I ran PBEsol calculations in GPAW 26.7.0 for 11 crystals of space group R-3c that contain carbon, and the table gives the mean nearest-neighbour distance and lattice parameter c that came out of them.

\begin{tabular}{lrr}
\hline
crystal & mean nearest-neighbour distance (Å) & c (Å) \\
\hline
NiCO3 & 1.44 & 14.49 \\
ZnCO3 & 1.45 & 14.87 \\
MgCO3 & 1.45 & 14.92 \\
FeCO3 & 1.46 & 14.99 \\
MnCO3 & 1.47 & 15.43 \\
Zr3C & 2.28 & 15.84 \\
CdCO3 & 1.49 & 16.15 \\
CaCO3 & 1.50 & 16.88 \\
CdCS3 & 1.90 & 18.87 \\
CdSe3C & 2.04 & 19.80 \\
CaCS3 & 1.93 & 20.38 \\
\hline
\end{tabular}

As a tendency, the mean nearest-neighbour distance and the lattice parameter c rise together in this table. Compare Zr3C with CdCS3. Although Zr3C has the larger mean nearest-neighbour distance, 2.28 Å against 1.90 Å, its lattice parameter c of 15.84 Å is smaller than that of CdCS3, 18.87 Å. Averaged over the 7 crystals that contain oxygen, the lattice parameter c is 15.39 Å, compared with 18.72 Å for the remaining crystals. The largest lattice parameter c in the table belongs to CaCS3, at 20.38 Å, and the smallest to NiCO3, at 14.49 Å.